For 6 crystals of space group Amm2 we list here the density, mean nearest-neighbour distance and minimum direct gap, which were obtained from calculations with PBE+D3(BJ), carried out in the unnamed plane-wave code.

```
crystal   density (g/cm³)  mean nearest-neighbour distance (Å)  minimum direct gap (eV)
AlB5P3N3             2.39                               1.6118                    0.535
GaB5P3N3             2.80                               1.6169                    0.514
InB5P3N3             3.18                               1.6430                    0.428
La2I3Cl3             5.05                               3.0254                    1.878
MgHgH3F              5.73                               1.8892                    0.727
CdHgH3F              6.57                               1.7815                    2.078
```

A tendency can be seen between the two properties, in that a higher density usually comes with a larger mean nearest-neighbour distance. A departure from this tendency is seen for CdHgH3F and La2I3Cl3. Of the two, CdHgH3F has the higher density, 6.57 g/cm³ compared with 5.05 g/cm³, whereas its mean nearest-neighbour distance, 1.7815 Å, is smaller than the 3.0254 Å of La2I3Cl3.

In the series AlB5P3N3 2.39 g/cm³, GaB5P3N3 2.80 g/cm³, InB5P3N3 3.18 g/cm³, where only one element changes as one moves down a group of the periodic table, the density rises at each step. The densities range from 2.39 g/cm³ for AlB5P3N3 up to 6.57 g/cm³ for CdHgH3F.